What follows is a table of 9 crystals of space group Cm that contain nitrogen with their Young's modulus, density and longitudinal speed of sound, each value calculated with PET-MAD-S 1.6 in UPET.

| crystal | Young's modulus (GPa) | density (g/cm³) | longitudinal speed of sound (km/s) |
|---|---|---|---|
| HfTaW2N4 | 467.0 | 15.274 | 5.976 |
| ZrHf2TiN4 | 337.6 | 10.151 | 6.298 |
| Nb2V2N5 | 337.3 | 6.397 | 7.946 |
| Zr3Hf2TiN6 | 333.4 | 9.096 | 6.585 |
| HfNbN2 | 325.8 | 11.030 | 6.043 |
| AlGa4P4N | 143.2 | 4.061 | 6.432 |
| Al6As3P2N | 120.8 | 3.261 | 6.704 |
| Ca2Mg4As3N | 83.9 | 3.290 | 5.408 |
| In6Sb2As2PN | 63.8 | 5.732 | 3.949 |

The density and the Young's modulus broadly go together here, so that a higher density usually comes with a higher Young's modulus. An example that does not follow the pattern is HfNbN2, whose density of 11.030 g/cm³ exceeds the 6.397 g/cm³ of Nb2V2N5, while the Young's modulus of HfNbN2 (325.8 GPa) is lower than that of Nb2V2N5 (337.3 GPa).